Computed band gaps for crystals of space group C2

We used GPAW 26.7.0 with PBE to calculate the band gaps of 8 crystals of space group C2. The table shows the values. We took the structures from earlier relaxations with PBEsol. Mean atomic masses are taken from the formulas, not from the calculations.

```
crystal     mean atomic mass (u)  band gap (eV)
Zr2Hf3SnO2                 108.6          0.000
Ti2CuW3                    118.5          0.000
Ga3In2As5                   81.3          0.149
HfMoO5                      50.6          1.908
TiC2O6                      18.7          3.329
SiGe3O8                     31.2          3.841
TiGe2O6                     32.1          4.214
TiSi2O6                     22.2          4.309
```

In general, a higher mean atomic mass goes with a smaller band gap, with some exceptions. Compare TiGe2O6 and TiC2O6. The mean atomic mass is 32.1 u for TiGe2O6 and 18.7 u for TiC2O6. The band gap of TiGe2O6, 4.214 eV, is nevertheless larger than that of TiC2O6, 3.329 eV. The band gap shows no steady trend down the group (TiC2O6 3.329 eV, TiSi2O6 4.309 eV, TiGe2O6 4.214 eV).